Crystals with the rock-salt structure, calculated Debye temperature, lattice parameter a and formation energy

GPAW 26.7.0 calculations with PBEsol gave the Debye temperature, lattice parameter a and formation energy of the 13 crystals with the rock-salt structure set out in the table.

| crystal | elastic Debye temperature (K) | a (Å) | formation energy (eV/atom) |
|---|---|---|---|
| CaTe | 250.06 | 6.2975 | -1.65 |
| NbC | 773.04 | 4.4429 | -0.65 |
| ZnO | 501.44 | 4.2652 | -1.36 |
| ZrAs | 380.53 | 5.4008 | -1.16 |
| VC | 977.11 | 4.1291 | -0.49 |
| NaBr | 215.35 | 5.9278 | -1.69 |
| SrSe | 267.10 | 6.2080 | -2.07 |
| ScP | 554.73 | 5.2510 | -1.56 |
| HfC | 552.17 | 4.6182 | -1.00 |
| LaBi | 188.21 | 6.5588 | -1.07 |
| YSe | 281.88 | 5.6841 | -1.87 |
| CsI | 93.74 | 7.6443 | -1.72 |
| TaC | 585.33 | 4.4433 | -0.67 |

Of the crystals listed, VC has the highest Debye temperature, at 977.11 K, whilst CsI has the lowest, at 93.74 K. On the whole, crystals with a larger lattice parameter a have a lower Debye temperature. The tendency is not without exceptions. Compare ScP and ZnO. Although ScP has the larger lattice parameter a (5.2510 Å, with 4.2652 Å for ZnO), its Debye temperature is higher, at 554.73 K against 501.44 K. The Debye temperature drops steadily down the group in VC 977.11 K, NbC 773.04 K, TaC 585.33 K, the rest of the formula staying the same. Taking only the 4 crystals that contain carbon gives a mean Debye temperature of 721.91 K. The rest of the table gives 303.67 K.